**Calculated maximum zone-centre phonon frequency without LO shift, minimum direct gap and volume per atom of crystals of two elements**

Calculations with N12 in VASP 6.6.1 provide the maximum zone-centre phonon frequency without LO shift, minimum direct gap and volume per atom of the 7 crystals of two elements shown in the table below. The column of mean atomic mass is obtained from the formula of each crystal rather than from the calculations.

```
crystal    structure  max. phonon at Γ, no LO shift (cm⁻¹)  mean atomic mass (u)  minimum direct gap (eV)  volume per atom (Å³)
CdSe     zinc blende                                   161                    96                      0.6                  28.5
K2O           rutile                                   274                    31                      0.7                  25.6
SrS2            Immm                                   493                    51                      1.7                  25.8
CaO        rock salt                                   267                    28                      4.0                  13.4
PbSe       rock salt                                    11                   143                      0.4                  29.0
CaS2            Immm                                   493                    35                      1.8                  22.6
BaS2            Immm                                   492                    67                      1.5                  29.6
```

The table shows a broad tendency for the volume per atom to follow the mean atomic mass: where the mean atomic mass is higher, the volume per atom is usually larger too. CdSe departs from this tendency. Its mean atomic mass is higher than that of BaS2 (96 u against 67 u), yet its volume per atom is smaller (28.5 Å³ against 29.6 Å³). In the series CaS2 22.6 Å³, SrS2 25.8 Å³, BaS2 29.6 Å³, a single element is replaced by the next one down its group, and the volume per atom rises at each step.